## Volume per atom and formation energy for a set of crystals that contain silver

We consider here 14 crystals that contain silver, whose volume per atom and formation energy were computed with PBEsol in GPAW and are listed in the table that follows.

| crystal | volume per atom (Å³) | formation energy (eV/atom) |
|---|---|---|
| AgPO3 (R-3c) | 9.13 | -0.81 |
| Mn3Zn2Ag (Cmmm) | 13.76 | 0.25 |
| Hf4ZnGa6Ag (C2/m) | 16.64 | -0.39 |
| CsRbAg2F6 (I422) | 16.80 | -1.86 |
| Al4CuAg (Cmmm) | 17.40 | 0.08 |
| Ga4AgAu (Pmn2_1) | 17.58 | -0.10 |
| HfAg3 (Cu3Au type) | 18.05 | 0.19 |
| LuAgSi (P-62m) | 18.35 | -0.63 |
| Ag2HgGe (F-43m) | 18.52 | 0.17 |
| NaIn2AgS4 (C2/m) | 20.12 | -0.63 |
| AgSe3 (Im-3m) | 20.43 | -0.01 |
| In5Ag3 (Amm2) | 21.18 | 0.02 |
| LaAgSO (P3m1) | 21.46 | -1.75 |
| AlCdAgHgTe4 (I-4) | 31.93 | -0.28 |

The formation energy ranges from -1.86 eV/atom for CsRbAg2F6 to 0.25 eV/atom for Mn3Zn2Ag. One looks in vain here for a systematic link between the formation energy and the volume per atom.

It should be borne in mind that such calculations say nothing about whether every one of these crystals can be synthesised. Some are purely hypothetical.